Elastic constant C11, Debye temperature and elastic constant C12 of crystals that contain magnesium

Using MACE with MACE-MPA-0, the elastic constant C11, Debye temperature and elastic constant C12 were calculated for 14 crystals that contain magnesium. The table below shows what came out. Unlike the other columns, the mean atomic mass needs no calculation of this kind. We can work it out from the formula alone.

```
crystal         structure  C11 (GPa)  mean atomic mass (u)  elastic Debye temperature (K)  C12 (GPa)
Mg6Te5Se             P3m1       59.3                    72                          195.5         30
Mg3Al          Cu3Au type       67.8                    25                          400.9         37
PrMg2Cd           Heusler       68.8                    75                          262.5         28
MgCr2Se4           spinel       80.1                    63                          242.1         58
MgS              wurtzite       81.8                    28                          362.2         46
MgZn4S5             I-4m2      116.1                    45                          337.4         29
MgTl2N2              R-3m      134.7                    92                          241.1         64
MgZn2Cd3O6           P3m1      134.8                    49                          388.9         77
MgSc2Si2O8          P-3c1      135.4                    23                          440.6         69
MgGa4CdO8           F-43m      200.5                    39                          490.9        132
MgSnN2                R3m      219.8                    43                          464.9         92
MgAlInO4              R3m      236.1                    33                          553.0        119
Mg4VN4              P-43m      248.5                    23                          723.9         67
MgZnCd2Sn4O12          R3      253.9                    49                          383.1        124
```

Comparing any two crystals in the table, the one with the higher Debye temperature will usually have the lower mean atomic mass. This is a general pattern rather than a rule without exceptions. MgGa4CdO8 does not follow this pattern. Its Debye temperature of 490.9 K is higher than the 400.9 K of Mg3Al, yet its mean atomic mass, 39 u, is higher than that of Mg3Al (25 u). Looking only at the Debye temperature, we could hardly tell MgCr2Se4 (242.1 K) from MgTl2N2 (241.1 K). Their mean atomic mass, however, is clearly different, with 63 u for MgCr2Se4 and 92 u for MgTl2N2. The Debye temperature spans a range from 195.5 K for Mg6Te5Se up to 723.9 K for Mg4VN4. These are the lowest and highest values in the table.